## Computed estimated Vickers hardness, maximum zone-centre phonon frequency without LO shift, density and transverse speed of sound for a set of crystals that contain arsenic

We report the estimated Vickers hardness, maximum zone-centre phonon frequency without LO shift, density and transverse speed of sound of 10 crystals that contain arsenic, calculated at the PET-OMAD-S level with UPET. It should be borne in mind that such calculations cannot show whether every crystal considered here can be made, and some are purely hypothetical.

| crystal | structure | estimated Vickers hardness (GPa) | max. phonon at Γ, no LO shift (cm⁻¹) | density (g/cm³) | transverse speed of sound (km/s) |
|---|---|---|---|---|---|
| AlGaIn2As4 | P-42m | 4.34 | 326 | 5.111 | 2.4 |
| Ga3In4As2P5 | R3m | 5.07 | 351 | 4.830 | 2.6 |
| Al2GaAs2P | I-4m2 | 5.75 | 410 | 3.833 | 3.2 |
| AlGa2SbAs2 | Pmn2_1 | 5.30 | 353 | 4.928 | 2.7 |
| GaIn4As5 | Cm | 3.92 | 238 | 5.539 | 2.2 |
| Al2GaIn3As3P3 | Cm | 4.88 | 409 | 4.517 | 2.7 |
| Al2GaAs2N | I-4m2 | 6.89 | 459 | 4.499 | 3.2 |
| GaB4As5 | Cm | 12.77 | 666 | 5.359 | 4.0 |
| Ga6Sb3AsP2 | Pmm2 | 4.89 | 325 | 5.200 | 2.5 |
| InAs | zinc blende | 3.97 | 209 | 5.572 | 2.2 |

- On the whole, the data show a positive tendency, with a higher transverse speed of sound mostly found alongside a higher estimated Vickers hardness.
- One exception is Ga3In4As2P5 relative to Al2GaIn3As3P3. The estimated Vickers hardness is 5.07 GPa for Ga3In4As2P5 and 4.88 GPa for Al2GaIn3As3P3, but the transverse speed of sound of Ga3In4As2P5, 2.6 km/s, is lower than the 2.7 km/s of Al2GaIn3As3P3.
- Of the crystals considered, GaB4As5 has the highest estimated Vickers hardness, at 12.77 GPa, whereas GaIn4As5 has the lowest, at 3.92 GPa.